# Properties of single layers that contain sulfur: ionisation energy, electron affinity and minimum direct gap

In the following table, 11 single layers that contain sulfur are compared by their ionisation energy, electron affinity and minimum direct gap, as calculated with r2SCAN in VASP. Before these calculations, all structures had been relaxed using PBEsol.

| crystal | ionisation energy (eV) | electron affinity (eV) | minimum direct gap (eV) |
|---|---|---|---|
| Ge3Se2S4 | 5.91 | 5.625 | 0.3 |
| As4Te3S3 | 4.87 | 4.647 | 0.6 |
| Sb2As2Te5S | 4.64 | 4.085 | 0.6 |
| Zr3HfSe6S2 | 5.95 | 5.220 | 0.7 |
| In4Se5S | 6.49 | 5.771 | 0.8 |
| Zr3Se2S4 | 6.18 | 5.230 | 1.1 |
| GeSnS4 | 6.76 | 5.483 | 1.5 |
| NbReS4 | 5.97 | 4.455 | 1.6 |
| MoSeS | 5.75 | 4.021 | 1.7 |
| Hf2SnS6 | 6.84 | 5.417 | 2.0 |
| As2S3 | 5.90 | 3.643 | 2.3 |

At 5.771 eV, In4Se5S has the largest electron affinity in the table, and As2S3, at 3.643 eV, has the smallest. As a rule, though with some exceptions, the electron affinity is larger for crystals whose ionisation energy is higher. Against this tendency, the electron affinity of Zr3Se2S4 is smaller than that of Ge3Se2S4, 5.230 eV as opposed to 5.625 eV, even though Zr3Se2S4 has the higher ionisation energy of the two (6.18 eV as opposed to 5.91 eV). The 3 crystals that contain arsenic have a mean electron affinity of 4.125 eV, compared with 5.153 eV for the rest. With almost equal ionisation energy values of 5.91 eV and 5.97 eV, Ge3Se2S4 and NbReS4 nevertheless show distinctly different electron affinity values, 5.625 eV and 4.455 eV.